Densities for a set of crystals of two elements

This table collects calculated densities for 13 crystals of two elements. The calculations were carried out in SIESTA 5.4.2 with vdW-DF-C09. The mean atomic mass was not calculated but simply worked out from each formula.

| crystal | mean atomic mass (u) | density (g/cm³) |
|---|---|---|
| BP (zinc blende) | 21 | 2.9 |
| MgO (NiAs type) | 20 | 3.5 |
| TiC (zinc blende) | 30 | 3.8 |
| GaSe (zinc blende) | 74 | 4.2 |
| Sc3In (Cu3Au type) | 62 | 4.7 |
| Sb2S3 (C2/m) | 68 | 4.9 |
| MoSe3 (Imma) | 83 | 6.2 |
| ScGa3 (Cu3Au type) | 64 | 6.2 |
| CdN2 (Pna2_1) | 47 | 6.5 |
| Ni4B3 (C2/c) | 38 | 7.6 |
| TiTa (P-3m1) | 114 | 10.9 |
| TaC (zinc blende) | 96 | 11.6 |
| Ir3Ru (Imm2) | 169 | 20.1 |

Ir3Ru comes out with the highest density in the table, 20.1 g/cm³, whilst BP has the lowest density, 2.9 g/cm³. Crystals whose mean atomic mass is higher mostly turn out to have a higher density as well. One exception concerns GaSe and Ni4B3. The mean atomic mass is higher for GaSe (74 u) than for Ni4B3 (38 u), while the density of GaSe, at 4.2 g/cm³, is lower than that of Ni4B3, at 7.6 g/cm³. The lower density of GaSe compared with Ni4B3, despite its heavier atoms, is explained by the space they occupy: the volume per atom is 29.2 Å³ for GaSe and 8.4 Å³ for Ni4B3. Since density is mean atomic mass over volume per atom, the larger volume more than offsets the extra mass.